# Crystals of space group R-3m, minimum optical phonon frequency and static permittivity

This entry lists 9 crystals of space group R-3m together with their minimum optical phonon frequency and static permittivity, which I obtained from PBEsol calculations in the unnamed plane-wave code.

```
crystal  min. optical phonon at Γ (cm⁻¹)  static relative permittivity
Na2BrF                                95                           8.8
AlCuS2                                93                          10.0
Li5NCl2                              104                          10.1
LiAlO2                               252                          11.6
KLuS2                                100                          12.1
LaCuO2                               114                          12.5
Si5GeN8                              220                          13.4
Al4InN5                              118                          23.0
GaAlN2                               197                          30.1
```

I see the minimum optical phonon frequency and the static permittivity rising together in most cases: a crystal with a higher minimum optical phonon frequency usually has a higher static permittivity. Compare LiAlO2 with Al4InN5: the first has the higher minimum optical phonon frequency (252 cm⁻¹ against 118 cm⁻¹) and still the lower static permittivity (11.6 against 23.0).